# Calculated maximum shift of a host atom, maximum gap near the Fermi level, outward shift of the neighbours and defect formation energy of sulfur vacancies

The following values of the maximum shift of a host atom, maximum gap near the Fermi level, outward shift of the neighbours and defect formation energy refer to 9 sulfur vacancies and were obtained from PBE+D3(BJ) calculations performed with the unnamed code.

```
crystal	crystal structure	defect	max. shift of a host atom (Å)	max. gap near the Fermi level (eV)	mean outward shift of neighbours (Å)	defect formation energy (eV)
WMoS4	P-6m2	S vacancy (next to 3 W), +2.25% biaxial strain in the (0001) plane, cell of 23 atoms	0.04	0.25	0.0	3.8
WMo3SeS7	P3m1	S vacancy (site 2 of 7), cell of 47 atoms	0.05	0.47	0.0	3.5
W3MoS8	P-6m2	S vacancy (site 1 of 4), cell of 47 atoms	0.05	0.38	0.0	3.5
WS2	R3m	S vacancy (site 2 of 2), cell of 35 atoms	0.09	0.56	0.0	1.9
Ga3InSe2S2	P3m1	S vacancy (next to 3 Ga), cell of 31 atoms	0.13	0.49	-0.1	3.4
Ga3InS4	P3m1	S vacancy (site 4 of 4), cell of 31 atoms	0.24	0.82	-0.2	1.9
GaS	R-3m	S vacancy, +2.4% biaxial strain in the (0001) plane, cell of 51 atoms	0.25	0.75	-0.2	3.3
In2SeS	Cm	S vacancy (site 1 of 4), cell of 31 atoms	0.46	0.32	-0.3	2.5
GaTlSeS	P3m1	S vacancy (next to 3 Tl), cell of 31 atoms	1.02	0.27	-0.2	1.2
```

A tendency can be seen for the maximum shift of a host atom to be smaller in those crystals whose outward shift of the neighbours is larger. One departure from this pattern concerns the S vacancy in GaTlSeS and the S vacancy in In2SeS. The outward shift of the neighbours of the S vacancy in GaTlSeS is larger (-0.2 Å against -0.3 Å), while its maximum shift of a host atom is larger (1.02 Å against 0.46 Å). For the subset of 4 crystals that contain tungsten, the average maximum shift of a host atom amounts to 0.06 Å, whereas the other crystals give an average of 0.42 Å. The largest maximum shift of a host atom in the table belongs to the S vacancy in GaTlSeS (1.02 Å), the smallest to the S vacancy in WMoS4 (0.04 Å).

The defect energies are for neutral defects, with atoms exchanged with the pure elements.